Calculated lattice parameter a and lattice parameter b of crystals of space group Amm2 that contain arsenic

This table holds calculated lattice parameter a and lattice parameter b for 6 crystals of space group Amm2 that contain arsenic. The calculations used r2SCAN+D4 and were run in VASP 6.6.1.

```
crystal	a (Å)	b (Å)
Al4As3N	3.77	7.5800
AlGa3As3P	3.96	7.9131
Al4As3P	3.96	7.9293
AlGa3SbAs3	4.08	8.1600
Al4SbAs3	4.09	8.1875
AlGa3BiAs3	4.11	8.2399
```

The lattice parameter a and the lattice parameter b tend to increase together in this table. The lattice parameter a ranges from 3.77 Å for Al4As3N to 4.11 Å for AlGa3BiAs3. The mean lattice parameter a is 4.05 Å for crystals that contain gallium, of which there are 3. For the rest it is 3.94 Å.

Not all of these crystals are known to be makeable. The calculations do not settle this, and some exist only on paper.